For 12 single layers, we calculated the band gap and ionisation energy. The calculations used PW91 and were carried out in GPAW.

| crystal | band gap (eV) | ionisation energy (eV) |
|---|---|---|
| HfTe2 | 0.00 | 4.9 |
| BP | 0.91 | 5.2 |
| MoSe2 | 1.42 | 5.4 |
| ZrHf2Se6 | 0.58 | 5.7 |
| WS2 | 1.80 | 5.8 |
| ZrHf2Se3S3 | 0.88 | 6.0 |
| GeI2 | 2.11 | 6.0 |
| HfS2 | 1.31 | 6.5 |
| SnS2 | 1.56 | 6.9 |
| ZnCdCl4 | 4.02 | 7.9 |
| MgCdCl4 | 4.16 | 8.0 |
| YCl3 | 5.12 | 8.4 |

At the top of the ionisation energy scale sits YCl3, with 8.4 eV. At the bottom sits HfTe2, with 4.9 eV. Crystals with a larger band gap tend to have a higher ionisation energy as well. MoSe2 and ZrHf2Se3S3 break the pattern. The band gap of MoSe2, 1.42 eV, is larger than the 0.88 eV of ZrHf2Se3S3. Even so, its ionisation energy is lower: 5.4 eV against 6.0 eV. The tendency also breaks down for WS2 and HfS2. With 1.80 eV, WS2 has a larger band gap than HfS2, which has 1.31 eV. Even so, the ionisation energy of WS2 is lower, at 5.8 eV versus 6.5 eV.